### Films with (110) faces that contain oxygen: calculated surface energy and mean nearest-neighbour distance

Listed below are the calculated surface energy and mean nearest-neighbour distance of 10 films with (110) faces that contain oxygen. All values come from SevenNet-0 calculations carried out in SevenNet.

| crystal | crystal structure | film | surface energy (J/m²) | mean nearest-neighbour distance (Å) |
|---|---|---|---|---|
| ZnBe3O4(110) | Amm2 | 3.9 Å | 0.98 | 1.577 |
| HfSiO4(110) | I4_1/amd | 9.4 Å | 1.22 | 1.725 |
| Al2O3(110) | C2/m | 11.4 Å | 1.80 | 1.773 |
| SiGeO4(110) | I4_1md | 8.6 Å | 0.82 | 1.780 |
| MgSiO3(110) | Cmcm | 10.3 Å | 1.19 | 1.819 |
| BiVO4(110) | I4_1/amd | 10.5 Å | 0.46 | 1.834 |
| ZnO(110) | zinc blende | 8.2 Å | 0.87 | 1.946 |
| NbBiO4(110) | Cmc2_1 | 11.3 Å | 0.41 | 2.010 |
| HfO2(110) | rutile | 13.5 Å | 0.97 | 2.020 |
| ZrO2(110) | I4_1/amd | 7.1 Å | 1.55 | 2.021 |

The mean nearest-neighbour distance ranges from 1.577 Å for ZnBe3O4(110) to 2.021 Å for ZrO2(110). In this set of crystals, the surface energy does not follow the mean nearest-neighbour distance in any recognizable way. Although the mean nearest-neighbour distance of NbBiO4(110) (2.010 Å) is close to that of HfO2(110) (2.020 Å), their surface energy differs clearly: 0.41 J/m² against 0.97 J/m².